## Calculated density of states near the Fermi level and volume per atom of crystals of space group R-3m

For each of 12 crystals of space group R-3m the table gives density of states near the Fermi level and volume per atom from r2SCAN calculations run in VASP.

| crystal | DOS within 0.2 eV of the Fermi level (states/eV per atom) | volume per atom (Å³) |
|---|---|---|
| AlSb | 0.505 | 22.58 |
| Mo2As2O | 0.663 | 19.98 |
| MgTi | 0.752 | 19.03 |
| ZnP3 | 0.490 | 17.23 |
| SnC | 0.086 | 16.68 |
| NiMoGe4 | 0.390 | 16.39 |
| YPt3B | 0.433 | 16.10 |
| Li3Zn2 | 0.315 | 14.80 |
| Zr5C2N3 | 0.238 | 12.49 |
| Hf4WC5 | 0.177 | 11.93 |
| Zr2Nb2MoC5 | 0.317 | 11.73 |
| Ti4CN3 | 0.365 | 9.68 |

Sorting by density of states near the Fermi level roughly sorts by volume per atom as well, with larger volumes per atom mostly among crystals of higher density of states near the Fermi level. The tendency fails for Ti4CN3 compared with SnC. Its density of states near the Fermi level is higher (0.365 states/eV per atom against 0.086 states/eV per atom), but its volume per atom is smaller (9.68 Å³ against 16.68 Å³). The volume per atom ranges from 9.68 Å³ for Ti4CN3 to 22.58 Å³ for AlSb. Crystals that contain carbon (5 in the table) average 12.50 Å³ in volume per atom, while the others average 18.02 Å³.